Table of effective electron mass, formation energy and minimum direct gap for crystals that contain antimony

Below are PBEsol values of effective electron mass, formation energy and minimum direct gap for 9 crystals that contain antimony, all calculated with GPAW 26.7.0.

```
crystal,electron mass (mₑ),formation energy (eV/atom),minimum direct gap (eV)
Al5InSb4As2 (P3m1),0.07,-0.178,0.3
Al2InSbP2 (I-4m2),0.19,-0.267,0.9
K4ZnSb2 (C222_1),0.19,-0.402,1.0
NaLi2Sb (Heusler),0.27,-0.589,1.7
In2Sb2Te3S3 (Cm),0.27,-0.244,0.7
NaLi5Sb2 (P3m1),0.31,-0.586,1.4
K2NbSbO6 (Fm-3m),0.35,-2.141,2.5
Sb2TeS2 (I4_1md),0.56,-0.052,1.1
Ba2SbI (P3m1),0.71,-1.411,1.4
```

Al5InSb4As2 sits at the bottom of the effective electron mass range with 0.07 mₑ, and Ba2SbI at the top with 0.71 mₑ. Across the table, a larger effective electron mass and a larger minimum direct gap generally occur together. Exceptions exist. One is Sb2TeS2, whose effective electron mass of 0.56 mₑ is larger than the 0.27 mₑ of NaLi2Sb, while its minimum direct gap of 1.1 eV is smaller than the 1.7 eV of NaLi2Sb. Averaged over the 3 crystals that contain indium, the effective electron mass is 0.18 mₑ, against 0.40 mₑ for the rest.

Calculations of this kind do not show whether all of these crystals can be made. Some of them exist only on paper.